### Calculated maximum gap near the Fermi level and substitution energy of bismuth-doped crystals

Listed are 19 bismuth-doped crystals and their maximum gap near the Fermi level and substitution energy. The calculations used r2SCAN and were carried out in VASP 6.6.1.

```
crystal,crystal structure,defect,max. gap near the Fermi level (eV),substitution energy (eV)
LaAlO3,R-3c,"Bi-doped, cell of 40 atoms",3.3,9.5
MnAl2O4,spinel,"Bi-doped, cell of 56 atoms",2.9,6.6
LiNbO3,R3c,"Bi-doped, cell of 40 atoms",2.5,7.6
SiC,P6_3mc,"Bi-doped, cell of 32 atoms",1.6,7.0
Cu2SiS3,Cc,"Bi-doped, cell of 36 atoms",1.5,2.0
TiO2,Pbcn,"Bi-doped, cell of 24 atoms",1.3,7.8
CdSnO3,Pnma,"Bi-doped, cell of 40 atoms",1.2,3.1
TaCu3Te4,P-43m,"Bi-doped, cell of 32 atoms",1.1,1.9
Cd2SiGeO6,R3,"Bi-doped, cell of 40 atoms",1.0,6.6
CdCu2GeS4,Pmn2_1,"Bi-doped, cell of 32 atoms",0.9,1.6
Si3Ge3N8,Imm2,"Bi-doped, cell of 28 atoms",0.9,5.1
Ba2TiSnO6,Fm-3m,"Bi-doped, cell of 40 atoms",0.9,3.2
MgGeP2,I-42d,"Bi-doped, cell of 32 atoms",0.7,1.8
Mg2InCuS4,I-42m,"Bi-doped, cell of 32 atoms",0.5,3.6
B5Sb2AsP2,R3m,"Bi-doped, cell of 30 atoms",0.5,1.3
Sb4Te4SeS,P1,"Bi-doped, cell of 30 atoms",0.4,0.4
Ag2O3,Fdd2,"Bi-doped, cell of 30 atoms",0.4,-2.5
CuAgHgSnS4,I-4,"Bi-doped, cell of 32 atoms",0.3,1.3
ZnSiAs2,I-42d,"Bi-doped, cell of 32 atoms",0.3,1.7
```

- There is a broad trend in the table. A higher substitution energy tends to go with a larger maximum gap near the Fermi level, though not in every case.
- Not every crystal fits. Bi-doped Cd2SiGeO6 has the higher substitution energy (6.6 eV, against 2.0 eV for Bi-doped Cu2SiS3) but the smaller maximum gap near the Fermi level (1.0 eV, against 1.5 eV).
- Bi-doped Mg2InCuS4 and Bi-doped TaCu3Te4 form a further exception. For Bi-doped Mg2InCuS4 the substitution energy is 3.6 eV and for Bi-doped TaCu3Te4 it is 1.9 eV, so Bi-doped Mg2InCuS4 has the higher substitution energy. Even so, the maximum gap near the Fermi level of Bi-doped Mg2InCuS4, 0.5 eV, is smaller than that of Bi-doped TaCu3Te4, 1.1 eV.
- Taken as a group, the 8 crystals that contain oxygen have a mean maximum gap near the Fermi level of 1.7 eV. The remaining crystals have a mean of 0.8 eV.

The defects carry no charge. Atoms removed or added are exchanged with the pure elements.